Here we look at 9 crystals of space group P4/nmm. Their density and volume per atom, given in the table, come from calculations with PET-MAD-S 1.6 carried out in UPET.

| crystal | density (g/cm³) | volume per atom (Å³) |
|---|---|---|
| Be2CdGe2 | 5.922 | 15.46 |
| CaClF | 3.047 | 17.17 |
| ThCu2Sn2 | 9.542 | 20.76 |
| CaBrF | 3.801 | 20.24 |
| YPd2Sb2 | 8.185 | 22.12 |
| CaIF | 4.262 | 24.15 |
| BaCdAsF | 6.079 | 23.47 |
| CsNaTe | 3.912 | 40.11 |
| ZrAuPb2 | 12.324 | 23.67 |

No clear connection between the density and the volume per atom can be read from these values. The density of a crystal follows from two numbers, the mean atomic mass and the volume per atom, as their ratio. Taking the mass in u and the volume in Å³, we convert the ratio to g/cm³ by multiplying by 1.6605. For the 3 crystals that contain calcium, the density averages 3.703 g/cm³, whereas the remaining crystals have a mean of 7.661 g/cm³. The density ranges from 3.047 g/cm³ for CaClF up to 12.324 g/cm³ for ZrAuPb2. Along CaClF 3.047 g/cm³, CaBrF 3.801 g/cm³, CaIF 4.262 g/cm³, where only one element is exchanged for its heavier neighbour in the same group, the density goes up each time.